### Formation energy, bulk modulus and shear modulus for a set of crystals of two elements

The table lists the formation energy, bulk modulus and shear modulus of 8 crystals of two elements, calculated with PBE+D3(BJ) in SIESTA 5.4.2.

\begin{tabular}{lrrrr}
\hline
crystal & structure & formation energy (eV/atom) & bulk modulus (GPa) & shear modulus (GPa) \\
\hline
ZnSe & wurtzite & -0.58 & 63 & 25.1 \\
LiBr & NiAs type & -1.82 & 32 & 21.3 \\
LiBr & rock salt & -1.83 & 32 & 23.8 \\
LiBr & wurtzite & -1.76 & 22 & 5.5 \\
AlP & zinc blende & -0.58 & 86 & 47.0 \\
KCl & rock salt & -2.29 & 22 & 11.1 \\
MgTe & zinc blende & -0.80 & 36 & 11.1 \\
LiBr & zinc blende & -1.76 & 22 & 6.0 \\
\hline
\end{tabular}

Crystals that contain bromine (4 in total) show a mean formation energy of -1.79 eV/atom, compared with -1.06 eV/atom for the others. A higher formation energy is mostly accompanied by a higher bulk modulus. For LiBr (wurtzite) and LiBr (rock salt) the trend does not hold: LiBr (wurtzite) has the higher formation energy (-1.76 eV/atom, -1.83 eV/atom for LiBr (rock salt)), and its bulk modulus of 22 GPa is lower than the 32 GPa of LiBr (rock salt).